**Table of computed change in volume per atom and distance to the site's neighbours for point defects in crystals that contain platinum**

Listed below are 8 point defects in crystals that contain platinum together with their change in volume per atom and distance to the site's neighbours. These quantities were computed with MACE-MPA-0+D3(BJ), and the calculations were run in MACE 0.3.16.

| crystal | crystal structure | defect | change in volume (%) | mean distance to neighbours (Å) |
|---|---|---|---|---|
| LiPt2S3 | R-3m | 25% Co | −3.0 | 2.187 |
| PtAs2 | Pa-3 | 6.25% S | −0.4 | 2.451 |
| PtSnSe3S | Pm | 25% Al | −2.7 | 2.545 |
| PtSnSe2S2 | P3m1 | Sb-doped, cell of 24 atoms | 0.0 | 2.649 |
| Pt2Sn3S10 | C2/m | As-doped, cell of 45 atoms | −0.3 | 2.671 |
| ZrPtGe | half-Heusler | Ag-doped, cell of 24 atoms | 0.4 | 2.680 |
| YPtSb | half-Heusler | Zr-doped, cell of 24 atoms | −1.0 | 2.702 |
| PtS2 | CdI2 type | Bi-doped, cell of 27 atoms | 6.3 | 2.714 |

The change in volume per atom and the distance to the site's neighbours vary largely in the same direction: a larger change in volume per atom usually coincides with a larger distance to the site's neighbours. One deviation concerns Sb-doped PtSnSe2S2 and Zr-doped YPtSb. The change in volume per atom is larger for Sb-doped PtSnSe2S2, at 0.0 % against −1.0 %, but the distance to the site's neighbours of Sb-doped PtSnSe2S2, 2.649 Å, is smaller than that of Zr-doped YPtSb, 2.702 Å.